# Computed density of states near the Fermi level, net spin moment per atom, work function and energy above the bulk for sheets that contain tin

The table below lists the density of states near the Fermi level, net spin moment per atom, work function and energy above the bulk of 7 sheets that contain tin, as calculated with PBE+D3(BJ) in GPAW.

```
crystal,form,DOS within 0.2 eV of the Fermi level (states/eV per atom),net moment per atom (μB),work function (eV),energy above the bulk (J/m²)
TaVSnS6,single layer,0.6,0.15,5.648,0.453
VSnSe3S,single layer,0.5,0.14,5.441,0.454
VSn2Se4S2,single layer,0.5,0.13,5.699,0.410
VSnS4,3 layers,0.4,0.12,6.001,0.435
NbVSnS6,2 layers,0.4,0.12,5.840,0.492
VSn2S6,single layer,0.4,0.11,6.003,0.373
TiVSnS6,single layer,0.4,0.11,5.873,0.463
```

A larger net spin moment per atom is, for the most part, accompanied by a higher density of states near the Fermi level.